Below are 13 films with (11-20) faces. Their mean nearest-neighbour distance and surface energy come from PET-MAD-S 1.6+D3(BJ) calculations run in UPET.

```
crystal	crystal structure	film	mean nearest-neighbour distance (Å)	surface energy (J/m²)
TiSiC2(11-20)	R3m	4.8 Å	1.8629	2.42
SrMg2Bi2(11-20)	P-3m1	7.2 Å	2.9849	0.75
InN(11-20)	wurtzite	7.1 Å	2.0938	1.65
ZnSiN2(11-20)	R3m	6.1 Å	1.7388	1.52
AlBN2(11-20)	P3m1	8.6 Å	1.5909	1.27
KBiS2(11-20)	R-3m	12.3 Å	2.7416	0.50
HgCdTe2(11-20)	R3m	4.7 Å	2.7575	0.30
Al4GaSb5(11-20)	R3m	4.4 Å	2.6133	0.65
VAlC2(11-20)	R3m	9.8 Å	1.8640	2.29
Al2SbAs(11-20)	R3m	10.4 Å	2.4896	0.80
InBSbP(11-20)	P3m1	7.9 Å	2.1511	0.76
BeSe(11-20)	wurtzite	14.6 Å	2.1927	0.66
Ag2IBr(11-20)	R3m	8.9 Å	2.7033	0.17
```

The mean nearest-neighbour distance ranges from 1.5909 Å for AlBN2(11-20) up to 2.9849 Å for SrMg2Bi2(11-20). Crystals with a higher surface energy mostly have a smaller mean nearest-neighbour distance, though not in every case. This does not hold for SrMg2Bi2(11-20) against Ag2IBr(11-20). With 0.75 J/m² its surface energy is higher than the 0.17 J/m² of Ag2IBr(11-20), but its mean nearest-neighbour distance is larger: 2.9849 Å compared with 2.7033 Å. SrMg2Bi2(11-20) and InBSbP(11-20) have nearly the same surface energy, 0.75 J/m² and 0.76 J/m², yet their mean nearest-neighbour distances clearly differ: 2.9849 Å and 2.1511 Å.